# Point defects in crystals that contain molybdenum: maximum shift of a host atom, density of states near the Fermi level and outward shift of the neighbours

This section reports maximum shift of a host atom, density of states near the Fermi level and outward shift of the neighbours of 17 point defects in crystals that contain molybdenum, computed with r2SCAN in VASP 6.6.1.

```
crystal       crystal structure                                                             defect  max. shift of a host atom (Å)  DOS within 0.4 eV of the Fermi level (states/eV per atom)  mean outward shift of neighbours (Å)
TiAl6Mo                    C2/m  Mo-on-Al antisite (next to 8 Al, 1 Mo and 3 Ti), cell of 24 atoms                          0.092                                                       0.41                                -0.021
ReMoTe2S2                  Imm2                                 S-on-Re antisite, cell of 24 atoms                          0.289                                                       0.36                                -0.134
GaMo2C                 P6_3/mmc                                       Ga vacancy, cell of 31 atoms                          0.044                                                       0.54                                 0.002
TiMoC2                     R-3m                                Ti-on-Mo antisite, cell of 28 atoms                          0.021                                                       0.34                                -0.018
TaMoCN                    P-6m2                  Mo-on-Ta antisite (next to 6 N), cell of 32 atoms                          0.116                                                       0.38                                -0.013
MoAs                   P6_3/mmc                         Mo vacancy (site 1 of 2), cell of 31 atoms                          0.065                                                       0.47                                -0.062
Re3MoO12                 P4/mmm                          O vacancy (site 5 of 5), cell of 31 atoms                          0.098                                                       0.25                                 0.098
NbMoC2                    P-3m1                                       Nb vacancy, cell of 35 atoms                          0.169                                                       0.55                                 0.110
TaMo2Si2C5                 P3m1                          C vacancy (site 2 of 5), cell of 39 atoms                          0.427                                                       0.46                                -0.023
TaMoN2                 P6_3/mmc                                       Ta vacancy, cell of 31 atoms                          0.203                                                       0.32                                 0.053
NbAl10Mo                    R-3                                Mo-on-Nb antisite, cell of 48 atoms                          0.026                                                       0.20                                -0.019
Nb2Mo2Si5Ge3               Amm2   Si vacancy (next to 1 Ge, 3 Mo, 2 Nb and 4 Si), cell of 35 atoms                          0.118                                                       0.38                                 0.034
W4MoSi10                   Immm          Si vacancy (next to 1 Mo, 5 Si and 4 W), cell of 29 atoms                          0.117                                                       0.31                                -0.025
W4MoC5                       Cm                          C vacancy (site 5 of 5), cell of 29 atoms                          0.046                                                       0.23                                 0.024
PtIrMo6                    Pm-3                                Ir-on-Pt antisite, cell of 32 atoms                          0.010                                                       1.05                                -0.010
Ti3MoSi4                     Pm                                Ti-on-Mo antisite, cell of 32 atoms                          0.036                                                       0.50                                 0.001
BaMoO3         cubic perovskite                                       Mo vacancy, cell of 34 atoms                          0.215                                                       0.35                                 0.215
```

Sorting the crystals by maximum shift of a host atom gives no systematic ordering of the density of states near the Fermi level. The Ir-on-Pt antisite in PtIrMo6 has the highest density of states near the Fermi level in this set (1.05 states/eV per atom). The lowest value is that of the Mo-on-Nb antisite in NbAl10Mo (0.20 states/eV per atom).